Formation energy, volume per atom and birefringence of crystals of four elements

This table holds the calculated formation energy, volume per atom and birefringence of 9 crystals of four elements. The calculations were done in the unnamed code at the PBEsol level.

| crystal | formation energy (eV/atom) | volume per atom (Å³) | birefringence, extraordinary less ordinary index |
|---|---|---|---|
| LiAl2AgS4 (I-4) | -1.03 | 20.10 | -0.028 |
| Al2GaB2N5 (R3m) | -0.89 | 8.83 | -0.018 |
| Ca2ScTaO6 (Fm-3m) | -3.15 | 12.72 | 0.000 |
| Cs2LiLaCl6 (Fm-3m) | -2.21 | 29.68 | 0.000 |
| Sr2NbAlO6 (Fm-3m) | -3.10 | 11.71 | 0.000 |
| Sr2ZrPdO6 (Fm-3m) | -2.46 | 12.82 | 0.000 |
| LuScNb2O8 (I-4m2) | -3.02 | 13.36 | 0.138 |
| GaIn3C6N12 (R3) | 0.01 | 13.41 | 0.665 |
| GaInC3N6 (R3c) | 0.00 | 12.73 | 0.685 |

Of all crystals here, LiAl2AgS4 comes out with the lowest birefringence, -0.028. At the other end is GaInC3N6, with 0.685. In this table, the birefringence and the formation energy show no clear relation. Among the entries, 3 crystals contain gallium. Their birefringence averages 0.444, and that of the other crystals 0.018.